**Minimum optical phonon frequency, volume per atom and Young's modulus of crystals of space group P3m1**

The table lists the minimum optical phonon frequency, volume per atom and Young's modulus of 11 crystals of space group P3m1, calculated with SevenNet-l3i5 in SevenNet 0.13.0.

| crystal | min. optical phonon at Γ (cm⁻¹) | volume per atom (Å³) | Young's modulus (GPa) |
|---|---|---|---|
| TaVWC3 | 69 | 10.3 | 303.9 |
| Hf3Nb3Al2C4 | 37 | 14.5 | 216.2 |
| NbVSi3C5 | 66 | 11.4 | 179.8 |
| Al7Co4Ni3 | 31 | 12.9 | 114.1 |
| In4AsP3 | 45 | 27.2 | 76.2 |
| Si5GeSn2 | 29 | 24.5 | 76.0 |
| MgCd2Hg3S6 | 19 | 26.1 | 40.7 |
| Cd6TeSe2S3 | 20 | 29.0 | 37.8 |
| Mn2HgTe2Se | 24 | 31.1 | 31.1 |
| CoNiRuGe6 | 32 | 15.7 | 25.8 |
| CuAgSn3 | 45 | 23.4 | 22.3 |

Crystals with a larger volume per atom mostly have a lower minimum optical phonon frequency. The tendency does not hold for In4AsP3 and Al7Co4Ni3. Although In4AsP3 has a larger volume per atom (27.2 Å³ against 12.9 Å³), its minimum optical phonon frequency is higher than that of Al7Co4Ni3 (45 cm⁻¹ against 31 cm⁻¹).

The comparison of Mn2HgTe2Se with MgCd2Hg3S6 shows the same kind of departure. With 31.1 Å³ against 26.1 Å³, Mn2HgTe2Se has the larger volume per atom, but its minimum optical phonon frequency of 24 cm⁻¹ is higher than that of MgCd2Hg3S6, which is 19 cm⁻¹. The minimum optical phonon frequency ranges from 19 cm⁻¹ for MgCd2Hg3S6 to 69 cm⁻¹ for TaVWC3.